This record gives calculated transverse speed of sound, shear modulus and Poisson's ratio for 14 crystals that contain sulfur. The calculations were run in SevenNet with SevenNet-l3i5. No calculation was needed for the mean atomic mass, which followed from the formula.

```
crystal,structure,transverse speed of sound (km/s),mean atomic mass (u),shear modulus (GPa),Poisson's ratio
Al4CSN2,I-42m,4.9,22.50,70,0.3004
TiGe2S2O4,P1,2.3,35.69,17,0.2278
Y2Si2S7,C2/m,2.8,41.67,22,0.3172
Mg6Se5S,R3,2.4,47.73,18,0.3308
AlWMo3S8,R3m,1.9,58.09,20,0.3909
In2Cu2SeS3,C2,2.0,66.49,20,0.3521
BaS2,C2/c,1.8,67.15,12,0.3035
ZnAg2GeSe2S2,Fmm2,1.7,71.98,15,0.3687
ZnCd2HgS4,Amm2,1.8,77.38,16,0.3640
Cd7Te2Se2S3,Imm2,1.6,92.59,14,0.3582
Cd2Hg2SeS3,P3m1,1.5,100.14,14,0.3669
ZnPb3S4,Pm-3m,2.0,101.90,28,0.2829
Cd2HgSe2S,I-4m2,1.6,102.57,14,0.3636
Hg4TeSeS2,Cm,1.1,134.13,10,0.3864
```

Crystals with a higher shear modulus generally had a higher transverse speed of sound as well. AlWMo3S8 and TiGe2S2O4 went against this trend. AlWMo3S8 had the higher shear modulus of the two (20 GPa against 17 GPa), yet its transverse speed of sound was lower: 1.9 km/s against 2.3 km/s. Of all entries, Al4CSN2 had the highest shear modulus (70 GPa) and Hg4TeSeS2 the lowest (10 GPa).

The results said nothing about whether all of these crystals could be made. Several were purely hypothetical.